# A table of heat capacity at 300 K, longitudinal speed of sound, c-axis thermal expansion coefficient at 300 K and Poisson's ratio for crystals that contain zinc

For this exercise we took 9 crystals that contain zinc and calculated their heat capacity at 300 K, longitudinal speed of sound, c-axis thermal expansion coefficient at 300 K and Poisson's ratio with PBEsol, using VASP 6.6.1. The results are in the table.

| crystal | structure | isobaric heat capacity at 300 K (J/(K·mol of atoms)) | longitudinal speed of sound (km/s) | c-axis thermal expansion coefficient at 300 K (×10⁻⁶/K) | Poisson's ratio |
|---|---|---|---|---|---|
| K4ZnP2 | R-3m | 24.52 | 3.87 | 10.89 | 0.291 |
| ZnCdTe2 | P3m1 | 24.32 | 3.45 | 5.77 | 0.334 |
| MgZnTe2 | P3m1 | 23.81 | 3.66 | 1.89 | 0.336 |
| MgZnBeTe3 | P3m1 | 23.05 | 3.91 | 3.11 | 0.311 |
| ZnS | P6_3mc | 22.59 | 5.45 | 6.12 | 0.310 |
| SrZn2N2 | P-3m1 | 21.79 | 6.13 | 14.16 | 0.224 |
| MgZn2O3 | P-3m1 | 21.02 | 6.98 | 13.15 | 0.304 |
| ZnCdO2 | P3m1 | 20.86 | 4.88 | -3.91 | 0.403 |
| ZnBeS2 | P3m1 | 20.74 | 6.48 | 4.93 | 0.279 |

Looking down the Poisson's ratio column, we found the largest value for ZnCdO2 (0.403) and the smallest for SrZn2N2 (0.224). When we sorted the crystals by c-axis thermal expansion coefficient at 300 K, the Poisson's ratio mostly went the other way: where the c-axis thermal expansion coefficient at 300 K was larger, the Poisson's ratio was usually lower. The trend breaks for ZnS and ZnBeS2. Although the c-axis thermal expansion coefficient at 300 K of ZnS is larger (6.12 ×10⁻⁶/K, compared with 4.93 ×10⁻⁶/K for ZnBeS2), the Poisson's ratio of ZnS is higher (0.310, compared with 0.279).